The table gives mean nearest-neighbour distance and shear modulus for 12 crystals that contain gallium, calculated with PET-MAD-S 1.6 in UPET. The column of mean atomic mass needs no calculation, only the formula.

```
crystal      structure  mean nearest-neighbour distance (Å)  shear modulus (GPa)  mean atomic mass (u)
AlGa3F12         Im-3m                                 1.84                 65.8                 29.01
GaAlN2             R3m                                 1.90                121.8                 31.18
AlGaIn6N8           Pm                                 2.05                 65.9                 56.11
GaP               R-3m                                 2.29                 50.7                 50.35
Al2GaBAs4         P3m1                                 2.31                 48.8                 54.27
Ga4B2Sb5P           P1                                 2.32                 46.4                 78.36
Ga5As4P           Imm2                                 2.42                 41.9                 67.93
Al3GaSb3As          Pm                                 2.57                 30.5                 73.86
Al2Ga2Sb3As       P3m1                                 2.58                 31.8                 79.20
AlGaRh2        Heusler                                 2.59                 88.2                 75.63
GaIn5Sb3As3         Cm                                 2.66                 24.5                102.82
Al2GaInSb4         R3m                                 2.68                 24.5                 90.69
```

- The 5 crystals that contain antimony have a mean shear modulus of 31.5 GPa. The others average 69.0 GPa.
- Broadly, as the shear modulus rises here, the mean atomic mass falls.
- AlGaRh2 goes against this. Its shear modulus is higher than that of Al2GaBAs4 (88.2 GPa against 48.8 GPa), yet its mean atomic mass is higher (75.63 u against 54.27 u).